# Minimum optical phonon frequency, lattice parameter a and maximum zone-centre phonon frequency without LO shift of crystals of space group Pmm2 that contain antimony

The calculations cover 8 crystals of space group Pmm2 that contain antimony. They were run with PBE in Quantum ESPRESSO 7.5. The table collects the resulting minimum optical phonon frequency, lattice parameter a and maximum zone-centre phonon frequency without LO shift.

| crystal | min. optical phonon at Γ (cm⁻¹) | a (Å) | max. phonon at Γ, no LO shift (cm⁻¹) |
|---|---|---|---|
| InBSbP | 50.40 | 3.2449 | 753.87 |
| GaInSbN | 70.32 | 3.2975 | 525.30 |
| InBSbAs | 38.23 | 3.4102 | 617.87 |
| Al4SbAsP2 | 71.85 | 4.0540 | 388.28 |
| AlGaSbP | 77.04 | 4.1350 | 382.05 |
| GaInSbP | 53.18 | 4.2480 | 289.05 |
| AlInSbAs | 56.46 | 4.3508 | 314.86 |
| Al3InSb4 | 44.32 | 4.4760 | 316.13 |

The largest lattice parameter a in the table is that of Al3InSb4. The smallest is that of InBSbP. Crystals with a larger lattice parameter a mostly have a lower maximum zone-centre phonon frequency without LO shift. This is a tendency, not a strict rule. An exception appears with Al3InSb4 and GaInSbP. Of the two, Al3InSb4 has the larger lattice parameter a: 4.4760 Å versus 4.2480 Å. Its maximum zone-centre phonon frequency without LO shift, however, is higher: 316.13 cm⁻¹ versus 289.05 cm⁻¹.